Minimum direct gap, effective electron mass and effective hole mass of crystals that contain aluminium

Calculated with PBE in CP2K, the minimum direct gap, effective electron mass and effective hole mass of 11 crystals that contain aluminium are summarized in the following table. All calculations were performed on structures relaxed beforehand with PBEsol.

| crystal | structure | minimum direct gap (eV) | electron mass (mₑ) | hole mass (mₑ) |
|---|---|---|---|---|
| Al5Ga3N8 | Cm | 3.36 | 0.292 | 0.66 |
| Al2Ga2GeO8 | C2/m | 3.05 | 0.338 | 3.39 |
| ScAl2BiO6 | R3 | 2.86 | 0.575 | 1.50 |
| BaZrAl2O6 | P2_1/m | 2.72 | 0.648 | 1.48 |
| YSc3Al2N6 | Cm | 2.60 | 0.663 | 0.66 |
| BaHfAl2O6 | P2_1/m | 2.43 | 0.700 | 1.46 |
| Al2Ga3InP6 | P-4m2 | 1.50 | 0.347 | 0.26 |
| Al6GaSb7 | I-4m2 | 0.99 | 0.159 | 0.16 |
| YScAlN3 | Cm | 0.68 | 0.237 | 0.42 |
| InAlSb2 | Cm | 0.53 | 0.046 | 0.10 |
| AlGa4Sb5 | I-4 | 0.38 | 0.023 | 0.06 |

With few exceptions, the minimum direct gap is larger where the effective hole mass is larger. Exceptions do occur. BaZrAl2O6 has a larger effective hole mass than Al5Ga3N8 (1.48 mₑ against 0.66 mₑ), yet its minimum direct gap is smaller (2.72 eV against 3.36 eV).

At 3.36 eV, the minimum direct gap of Al5Ga3N8 is the largest in the table. That of AlGa4Sb5, 0.38 eV, is the smallest. Of the crystals in the table, 3 contain antimony. Their mean minimum direct gap is 0.63 eV, whereas that of the others is 2.40 eV.